# Crystals of space group C2/m: Debye temperature, longitudinal speed of sound and effective hole mass

PBE calculations in VASP give the Debye temperature, longitudinal speed of sound and effective hole mass of the 8 crystals of space group C2/m listed here.

| crystal | elastic Debye temperature (K) | longitudinal speed of sound (km/s) | hole mass (mₑ) |
|---|---|---|---|
| MgSiO3 | 751 | 8.4 | 2.72 |
| KYC4 | 331 | 5.0 | 2.65 |
| Ca4TeCI2 | 228 | 3.6 | 1.90 |
| NaZr2BiO6 | 319 | 4.2 | 1.83 |
| K4AgAuBi2 | 122 | 2.2 | 1.15 |
| Sc2AlInN4 | 692 | 8.1 | 0.66 |
| Sc3Al2GaN6 | 800 | 9.1 | 0.54 |
| Mg3Sn2PbSe6 | 257 | 4.1 | 0.23 |

Here the effective hole mass says little about the longitudinal speed of sound. The largest effective hole mass in the table belongs to MgSiO3, 2.72 mₑ, the smallest to Mg3Sn2PbSe6, 0.23 mₑ. These results say nothing about whether every crystal listed can be made. Some of them exist only on paper.